Using Quantum ESPRESSO 7.5 with WC, I calculated the maximum atomic spin moments of 13 crystals that contain copper, and these are the values. Before these calculations, the structures were relaxed with PBEsol. The mean atomic mass requires no calculation beyond the formula itself.

```
crystal     structure  mean atomic mass (u)  max. spin moment of an atom (μB)
KVCuN2          P-4m2                 36.32                             0.685
V2CuSe4        spinel                 68.76                             1.494
Zn5CuO6          P3m1                 40.54                             0.018
CoNi2Cu3         P3m1                 61.16                             1.692
FeCuTeSe          R3m                 81.49                             2.604
Cr2CuSe4       spinel                 69.06                             2.625
CoCu5            R-3m                 62.78                             1.500
GaCuO2           P3m1                 41.32                             0.109
Ni3Cu      Cu3Au type                 59.91                             0.521
CoCu3Pt2         P3m1                106.62                             1.840
CoCu             Cmmm                 61.24                             1.682
CoNiCu3Pt        P3m1                 83.89                             1.770
Zn2CuO3            C2                 40.38                             0.001
```

Of all entries, Cr2CuSe4 shows the largest maximum atomic spin moment, at 2.625 μB, while the smallest maximum atomic spin moment belongs to Zn2CuO3, at 0.001 μB. Crystals with a larger maximum atomic spin moment mostly have a higher mean atomic mass as well. Compared with V2CuSe4, CoNi2Cu3 has a larger maximum atomic spin moment (1.692 μB against 1.494 μB) and still a mean atomic mass that is lower (61.16 u against 68.76 u). Averaged over the 3 crystals that contain oxygen, the maximum atomic spin moment is 0.043 μB, against 1.641 μB for the rest.